For 10 films that contain oxygen, the table reports the surface energy, band gap and ionisation energy, computed at the r2SCAN+rVV10 level in the unnamed plane-wave code.

| crystal | crystal structure | film | surface energy (J/m²) | band gap (eV) | ionisation energy (eV) |
|---|---|---|---|---|---|
| NaCoO2(11-20) | R-3m | 7.2 Å | 2.30 | 0.405 | 3.67 |
| Mg2ZnO3(010) | Immm | 8.6 Å | 1.19 | 3.097 | 5.16 |
| Ba2YNbO6(110) | Fm-3m | 9.0 Å | 1.62 | 2.624 | 5.52 |
| AlInO3(10-10) | P6_3/mmc | 11.3 Å | 1.38 | 1.891 | 5.78 |
| MgZn3O4(11-20) | P3m1 | 8.2 Å | 1.43 | 2.076 | 5.94 |
| HfTiO4(100) | C2/m | 15.4 Å | 1.27 | 2.622 | 6.24 |
| Y2Si2O7(110) | C2/m | 16.1 Å | 1.28 | 4.804 | 6.56 |
| TaVO5(010) | P2_1/m | 5.6 Å | 0.75 | 2.439 | 7.24 |
| MoPbO4(001) | I4_1/a | 6.0 Å | 0.43 | 3.409 | 7.35 |
| SrTa2O6(11-20) | P-31m | 10.6 Å | 1.19 | 4.678 | 8.02 |

As a tendency, the surface energy is lower for crystals whose ionisation energy is higher. The tendency does not hold for MgZn3O4(11-20) and Mg2ZnO3(010). Although the ionisation energy of MgZn3O4(11-20) is higher (5.94 eV compared with 5.16 eV), its surface energy, 1.43 J/m², is higher than that of Mg2ZnO3(010), 1.19 J/m². Values of the surface energy lie between 0.43 J/m², for MoPbO4(001), and 2.30 J/m², for NaCoO2(11-20).